### Net spin moment per atom, degree of spin polarisation near the Fermi level and Fermi velocity computed for a set of crystals that contain nickel

The net spin moment per atom, degree of spin polarisation near the Fermi level and Fermi velocity given here for 12 crystals that contain nickel are results of r2SCAN calculations run in VASP 6.6.1. All crystal structures had previously been relaxed using PBE. The mean atomic mass column is derived from the formula, not from the calculations.

| crystal | structure | net moment per atom (μB) | degree of spin polarisation (%) | mean atomic mass (u) | mean Fermi velocity (×10⁵ m/s) |
|---|---|---|---|---|---|
| Ni3Pd | Cu3Au type | 0.69 | 77.39 | 70.62 | 2.84 |
| CoNiPd2 | Pmm2 | 0.86 | 70.86 | 82.62 | 3.54 |
| Co2NiPd | Pmm2 | 1.22 | 70.62 | 70.74 | 2.95 |
| FeCo2Ni | Cmmm | 1.78 | 68.37 | 58.10 | 3.41 |
| FeNi2 | I4/mmm | 1.41 | 58.52 | 57.74 | 4.66 |
| NiPt | P4/nmm | 0.52 | 57.10 | 126.89 | 3.64 |
| GaFeNiPt | F-43m | 0.88 | 48.77 | 94.84 | 3.53 |
| MnCoNi2 | Pmmm | 1.71 | 44.56 | 57.81 | 4.22 |
| Co2NiIr | Pmm2 | 1.27 | 37.32 | 92.19 | 3.06 |
| TiGaCoNi | P4mm | 0.33 | 26.81 | 58.80 | 4.01 |
| MnNiAs2 | P-3m1 | 0.68 | 19.37 | 65.87 | 5.58 |
| MnNi2Sb | Heusler | 1.08 | 14.36 | 73.52 | 4.78 |

The degree of spin polarisation near the Fermi level tends to fall as the Fermi velocity rises across the table. An exception appears when FeNi2 is compared with Co2NiIr. With a Fermi velocity of 4.66 ×10⁵ m/s against 3.06 ×10⁵ m/s, FeNi2 has the higher Fermi velocity, while its degree of spin polarisation near the Fermi level (58.52 %) is higher than that of Co2NiIr (37.32 %). The mean Fermi velocity is 4.86 ×10⁵ m/s for the 3 crystals that contain manganese and 3.52 ×10⁵ m/s for the others. The highest Fermi velocity in the table belongs to MnNiAs2, at 5.58 ×10⁵ m/s, and the lowest to Ni3Pd, at 2.84 ×10⁵ m/s.